### Calculated layer spacing, minimum direct gap, effective hole mass and energy above the bulk for sheets that contain selenium

The table lists layer spacing, minimum direct gap, effective hole mass and energy above the bulk for 7 sheets that contain selenium, all calculated at the PBE+D3(BJ) level with VASP 6.6.1.

\begin{tabular}{lrrrrr}
\hline
crystal & form & layer spacing (Å) & minimum direct gap (eV) & hole mass (mₑ) & energy above the bulk (J/m²) \\
\hline
WMo2Se2S4 & 2 layers & 6.18 & 1.517 & 1.06 & 0.6 \\
W4Se7S & 2 layers & 6.38 & 1.466 & 1.14 & 0.6 \\
PtSn2Se5S & 2 layers & 5.83 & 1.148 & 1.20 & 0.4 \\
Sn5SeS9 & 2 layers & 5.86 & 1.108 & 0.46 & 0.3 \\
HfPtSe3S & 4 layers & 5.90 & 0.867 & 0.45 & 0.5 \\
Sb2Se3 & 4 layers & 5.89 & 0.846 & 0.35 & 0.6 \\
Bi2Se3 & 2 layers & 9.51 & 0.523 & 0.42 & 0.4 \\
\hline
\end{tabular}

Sorting by effective hole mass puts the crystals roughly, but not strictly, in order of rising minimum direct gap. PtSn2Se5S and WMo2Se2S4 go against this: PtSn2Se5S has the larger effective hole mass (1.20 mₑ against 1.06 mₑ), yet its minimum direct gap is smaller, 1.148 eV against 1.517 eV. Of all entries, WMo2Se2S4 has the largest minimum direct gap (1.517 eV) and Bi2Se3 the smallest (0.523 eV).